For 12 films that contain oxygen, we calculated band gap and electron affinity with r2SCAN in VASP 6.6.1. The results are in the table.

```
crystal         crystal structure    film  band gap (eV)  electron affinity (eV)
MgZnO2(010)                  C2/m   6.0 Å            1.5                   3.537
SnO2(100)                    Pbcn   9.5 Å            1.7                   6.590
In2O3(0001)                  R-3c   9.7 Å            1.9                   4.625
MgGeO3(001)                  Pnma   9.9 Å            2.5                   4.574
TiGeO4(100)               P-42_1m   6.8 Å            2.8                   5.549
Nb2O5(110)                   C2/m   3.7 Å            3.0                   4.054
WSnO4(110)                 I4_1md   4.8 Å            3.7                   2.766
BaZrO3(100)                I4/mcm   9.0 Å            4.1                   2.039
Al3GaO6(11-20)                R-3   9.8 Å            4.1                   3.979
YAsO4(110)               I4_1/amd  10.0 Å            4.3                   3.667
BiPO4(001)                   Cmcm  10.8 Å            4.4                   3.138
Li2GeO3(100)               Cmc2_1  14.5 Å            4.5                   2.012
```

The electron affinity is largest for SnO2(100), with 6.590 eV, and smallest for Li2GeO3(100), with 2.012 eV. The electron affinity and the band gap mostly run against each other: a larger electron affinity usually means a smaller band gap. TiGeO4(100) and MgZnO2(010) break the trend. With 5.549 eV, the electron affinity of TiGeO4(100) is larger than the 3.537 eV of MgZnO2(010). The band gap of TiGeO4(100) is larger, though: 2.8 eV against 1.5 eV.